Using the chgnet package with CHGNet 0.3.0, we calculated the elastic constant C12 and density of 10 crystals that contain strontium. The results are tabulated here.

```
crystal,structure,C12 (GPa),density (g/cm³)
SrFeCO2,P4/mmm,50.2,5.1
Sr2MnSiO6,P-3m1,57.6,4.7
Sr3FeTeO7,I4mm,58.0,5.3
Sr3FeIrO6,R-3c,66.3,6.5
Sr2ZrMnO6,P4/mmm,70.2,5.2
Sr2HfMnO6,P4/mmm,74.2,6.4
Sr3Zr2HfO9,P4/mmm,93.2,5.8
Sr2ScVO6,I4/m,94.6,4.8
Sr2TiMnO6,P4/mmm,95.1,5.2
SrTiFe2O6,P4/mmm,146.9,5.1
```

With 146.9 GPa, the elastic constant C12 of SrTiFe2O6 is the highest in the set. At the other end, SrFeCO2 has 50.2 GPa. Across these crystals, elastic constant C12 does not follow density in any evident way. Elastic constant C12 is not monotonic along Sr2TiMnO6 95.1 GPa, Sr2ZrMnO6 70.2 GPa, Sr2HfMnO6 74.2 GPa, where a single element moves down its group.